This entry lists 13 crystals of space group P-4m2 together with their minimum optical phonon frequency, elastic constant C13 and elastic constant C44, which I obtained from PET-OMat-S calculations in UPET.

```
crystal     min. optical phonon at Γ (cm⁻¹)  C13 (GPa)  C44 (GPa)
Li2VTe2                               63.78         17       7.36
Cu3Ag3N2                              23.42         43       8.36
NaVCuN2                               93.90         29      10.07
Na2CoNiAs2                           102.35         33      21.30
ZnCuS2                                89.58         68      29.80
Y2AgAuSb4                             43.64         48      32.80
Al3Sb2As                              48.83         40      39.99
NiPd2PtSi2                           104.85        144      46.23
Zn3CdO4                               66.25        107      46.63
V3Ga2Ni3N2                            73.44        126      54.40
Cu7Ag2Pd3                             67.79        118      64.59
Li12CrMoN8                           161.68         33      64.89
AlInB2N4                             132.03        152     146.36
```

There is a tendency for the elastic constant C44 to be higher in crystals whose elastic constant C13 is higher, but it does not hold for every pair. An exception I find is ZnCuS2, whose elastic constant C13 (68 GPa) is higher than that of Li12CrMoN8 (33 GPa) while its elastic constant C44 (29.80 GPa) is lower than that of Li12CrMoN8 (64.89 GPa). The highest elastic constant C44 here belongs to AlInB2N4, at 146.36 GPa. At the other end is Li2VTe2, with 7.36 GPa. Some of these crystals exist only on paper, and calculations like these do not show which of them can be made.